## Table of change in volume per atom and distance to the site's neighbours, point defects in crystals that contain cobalt

The table below lists change in volume per atom and distance to the site's neighbours for 12 point defects in crystals that contain cobalt. All values were calculated with CHGNet 0.3.0 in the chgnet package.

| crystal | crystal structure | defect | change in volume (%) | mean distance to neighbours (Å) |
|---|---|---|---|---|
| CoIrRu2 | P3m1 | 5.56% Au | 0.728 | 2.7507 |
| CoCu2Ag | P3m1 | 11.1% Fe | 0.161 | 2.6762 |
| Co5Ir5Ru2 | P3m1 | 16.7% Pt | 0.354 | 2.6509 |
| Co3Ir | Cmmm | 8.33% Zn | 1.459 | 2.6099 |
| Co | hcp | 4.17% Pt | 2.002 | 2.5650 |
| FeCo | CsCl type | Rh-doped, cell of 32 atoms | 1.461 | 2.5387 |
| SrCo2P2 | I4/mmm | 10% Sb | 2.951 | 2.4890 |
| AlCo | CsCl type | 6.25% Ni | 0.065 | 2.4871 |
| Fe9Co7 | Pm-3m | 5.56% Mn | −0.326 | 2.4564 |
| Co2PdSi6 | P-3m1 | Cu-doped, cell of 36 atoms | −0.573 | 2.4522 |
| CoNiSi | half-Heusler | Al-doped, cell of 24 atoms | 1.283 | 2.4486 |
| Co2NiSi6 | I4/mmm | Zn-doped, cell of 36 atoms | 0.721 | 2.4258 |

No clear link between the distance to the site's neighbours and the change in volume per atom appears in these results. The distance to the site's neighbours of Fe9Co7 with 5.56% Mn is 2.4564 Å, close to the 2.4486 Å of Al-doped CoNiSi. The change in volume per atom is not close: −0.326 % for Fe9Co7 with 5.56% Mn, 1.283 % for Al-doped CoNiSi. The distance to the site's neighbours ranges from 2.4258 Å for Zn-doped Co2NiSi6 to 2.7507 Å for CoIrRu2 with 5.56% Au. Mean distance to the site's neighbours: 2.6705 Å for the 3 crystals that contain iridium, 2.5043 Å for the rest.